Below you find the density, lattice parameter a and birefringence for 8 crystals of space group R3c. The numbers are calculated values. We used PBEsol in Quantum ESPRESSO 7.5.

| crystal | density (g/cm³) | a (Å) | birefringence, extraordinary less ordinary index |
|---|---|---|---|
| LiTaO3 | 7.5 | 5.14 | 0.0330 |
| LiNbO3 | 4.7 | 5.13 | -0.0366 |
| NaNbO3 | 4.5 | 5.50 | -0.0695 |
| ScAlO3 | 4.1 | 5.06 | -0.0628 |
| CsPbF3 | 6.1 | 6.83 | -0.0040 |
| ScInO3 | 5.7 | 5.40 | -0.0685 |
| NaTaO3 | 7.0 | 5.50 | 0.0170 |
| AlGaO3 | 5.3 | 4.89 | -0.0290 |

Crystals with a higher density tend to have a higher birefringence as well. ScInO3 and LiNbO3 break the pattern. ScInO3 has the higher density, at 5.7 g/cm³ against 4.7 g/cm³. Its birefringence, -0.0685, is lower than the -0.0366 of LiNbO3. LiTaO3 has the highest birefringence in the table, at 0.0330. NaNbO3 has the lowest birefringence, at -0.0695.